Calculated volume per atom and band gap for crystals of space group P-62m that contain sulfur

Using r2SCAN in VASP, we calculated the volume per atom and band gap of 15 crystals of space group P-62m that contain sulfur, which the table below summarizes.

| crystal | volume per atom (Å³) | band gap (eV) |
|---|---|---|
| V3Cu2TeS6 | 16.672 | 0.000 |
| V3Au2TeS6 | 17.417 | 0.000 |
| V3Ag2TeS6 | 17.749 | 0.000 |
| Ta9Co2S6 | 17.805 | 0.000 |
| Zr6FeS2 | 18.285 | 0.000 |
| Na2V3TeS6 | 18.850 | 0.000 |
| NaS | 22.025 | 1.230 |
| Lu3Sc5S | 24.186 | 0.000 |
| KS | 30.519 | 1.824 |
| K5LiS3 | 31.449 | 2.083 |
| K5CuS3 | 31.708 | 0.853 |
| K5NaS3 | 32.584 | 1.888 |
| K5AgS3 | 32.723 | 1.531 |
| CsKS2 | 35.814 | 1.927 |
| CsS | 40.278 | 1.878 |

The band gap mostly increases together with the volume per atom. K5AgS3 departs from this trend. Its volume per atom is larger than that of K5LiS3 (32.723 Å³ against 31.449 Å³), yet its band gap is smaller (1.531 eV against 2.083 eV).